### Crystals that contain oxygen: computed minimum direct gaps

Collected here are the minimum direct gaps of 8 crystals that contain oxygen, as obtained from PBE+D3 calculations in CP2K. Structural relaxation had already been done with r2SCAN, and the calculations use those structures. Derived from the formula alone, the mean atomic mass is not a calculated result.

| crystal | structure | mean atomic mass (u) | minimum direct gap (eV) |
|---|---|---|---|
| MgZnO2 | R-3m | 30.42 | 2.26 |
| NaAlSi2O6 | C2/c | 20.21 | 5.57 |
| Mg2ZnCdO4 | Pm | 36.30 | 1.20 |
| SiO2 | P3_221 | 20.03 | 6.19 |
| SrAl2SnO6 | I-42m | 35.63 | 1.02 |
| La2O3 | P6/mmm | 65.16 | 1.86 |
| SiGeO4 | P2_1 | 27.45 | 4.20 |
| NaNO3 | R3m | 17.00 | 2.62 |

With 6.19 eV, SiO2 shows the largest minimum direct gap of the set, whereas SrAl2SnO6, at 1.02 eV, shows the smallest minimum direct gap. A tendency can be seen for the mean atomic mass to be lower in crystals whose minimum direct gap is larger. For NaAlSi2O6 and NaNO3 the tendency does not hold. With 5.57 eV, the minimum direct gap of NaAlSi2O6 is larger than the 2.62 eV of NaNO3, yet its mean atomic mass, 20.21 u, is higher than 17.00 u. Taken on their own, the 3 crystals that contain silicon give a mean minimum direct gap of 5.32 eV, against 1.79 eV for the rest.